## Point defects in crystals that contain molybdenum compared by distance to the site's neighbours, change in volume per atom and maximum gap near the Fermi level

Here are 14 point defects in crystals that contain molybdenum. Their distance to the site's neighbours, change in volume per atom and maximum gap near the Fermi level were calculated with rVV10 in the unnamed plane-wave code.

| crystal | crystal structure | defect | mean distance to neighbours (Å) | change in volume (%) | max. gap near the Fermi level (eV) |
|---|---|---|---|---|---|
| WMo3Te6Se2 | Imm2 | P-doped, cell of 24 atoms | 2.434 | −0.705 | 0.221 |
| WMo2Te4Se2 | P-6m2 | P-doped, cell of 36 atoms | 2.394 | −1.132 | 0.251 |
| MoS2 | P6_3/mmc | 12.5% Cu | 2.450 | 0.818 | 0.290 |
| WMo3Te8 | P-6m2 | 4.17% Sb | 2.780 | −0.487 | 0.334 |
| Mo4Te5Se3 | Cm | 5% As | 2.575 | −1.177 | 0.400 |
| MoSe2 | P6_3/mmc | Sc-doped, cell of 24 atoms | 2.643 | 1.789 | 0.412 |
| WMoTe2Se2 | P3m1 | S-doped, cell of 36 atoms | 2.456 | −0.489 | 0.470 |
| WMo3O12 | Pm | 2.08% P | 2.224 | 3.850 | 0.504 |
| WMoSe4 | P-6m2 | Cl-doped, cell of 24 atoms | 2.552 | −0.810 | 0.556 |
| WMoTe4 | Cm | V-doped, cell of 36 atoms | 2.724 | −0.792 | 0.642 |
| MoTe2 | P6_3/mmc | 6.25% Se | 2.590 | −1.147 | 0.673 |
| WMoSe2S2 | Pm | 12.5% Re | 2.483 | −0.245 | 0.684 |
| MoO3 | P2_1/m | N-doped, cell of 32 atoms | 2.004 | 0.325 | 0.846 |
| WMoO6 | Pm | V-doped, cell of 32 atoms | 1.861 | −0.607 | 1.067 |

Sorting by the distance to the site's neighbours does not sort the change in volume per atom in any clear way.